This table holds the density of states near the Fermi level, mean nearest-neighbour distance and surface energy of 11 films with (010) faces, calculated with PBE in VASP.

```
crystal         crystal structure    film  DOS within 0.2 eV of the Fermi level (states/eV per atom)  mean nearest-neighbour distance (Å)  surface energy (J/m²)
PdSe2(010)                   Pa-3  12.5 Å                                                       0.45                                2.480                  0.212
ZnCuS2(010)                Pmc2_1   6.5 Å                                                       0.92                                2.252                  0.408
Pt3Te2Se4(010)               C2/m   7.7 Å                                                       0.50                                2.508                  0.723
IrWO4(010)                   Cmmm  10.1 Å                                                       0.44                                1.976                  0.851
MoAsP(010)                 Cmc2_1   5.8 Å                                                       0.81                                2.425                  0.936
Al2Ni(010)                 P2_1/m   5.6 Å                                                       0.59                                2.376                  1.114
Al2NiAg(010)                 C2/m   5.7 Å                                                       0.56                                2.505                  1.225
PtSi(010)                    Pnma   7.3 Å                                                       0.40                                2.390                  1.419
PdPtSi2(010)               Pmc2_1  18.3 Å                                                       0.42                                2.425                  1.874
HfPtSi2(010)               Pmc2_1   6.8 Å                                                       0.69                                2.515                  2.408
TaW2CN2(010)                 Amm2   4.4 Å                                                       0.94                                2.094                  2.705
```

The mean nearest-neighbour distance ranges from 1.976 Å for IrWO4(010) to 2.515 Å for HfPtSi2(010). Set side by side, the densities of states near the Fermi level and mean nearest-neighbour distances of these crystals show no clear pattern.